# Density, formation energy, Young's modulus and volume per atom: results for crystals that contain yttrium

The table below lists density, formation energy, Young's modulus and volume per atom for 12 crystals that contain yttrium, calculated with PET-OMat-S in UPET 0.3.1.

| crystal | structure | density (g/cm³) | formation energy (eV/atom) | Young's modulus (GPa) | volume per atom (Å³) |
|---|---|---|---|---|---|
| YScAlN3 | Pmmm | 4.769 | −1.4588 | 286 | 11.77 |
| YSc4N5 | I4/m | 4.611 | −1.8938 | 337 | 12.20 |
| YSc2N3 | C2/m | 4.848 | −1.8619 | 320 | 12.61 |
| YSc2N3 | Pmmm | 4.832 | −1.8468 | 321 | 12.65 |
| YHfCo11 | Imm2 | 9.178 | −0.1223 | 166 | 12.74 |
| Li2YB2C | I4/mmm | 2.938 | −0.2086 | 99 | 12.85 |
| Y3Sc4N7 | Cm | 4.988 | −1.8327 | 310 | 12.95 |
| YMnC | P4/nmm | 5.748 | −0.2907 | 139 | 15.01 |
| YCrGe3 | P6_3/mmc | 6.530 | −0.3413 | 42 | 18.25 |
| LiYTa | P6_3/mmc | 7.330 | 0.4531 | 54 | 20.90 |
| GdYGe2 | Amm2 | 6.925 | −0.8657 | 114 | 23.47 |
| Y2AlGaP4 | Cm | 3.203 | −0.6773 | 31 | 25.82 |

Crystals with a larger volume per atom mostly have a lower Young's modulus. An exception: YSc2N3 (Pmmm) has a volume per atom of 12.65 Å³ against 11.77 Å³ for YScAlN3, so the larger value, but a Young's modulus of 321 GPa against 286 GPa, which is higher.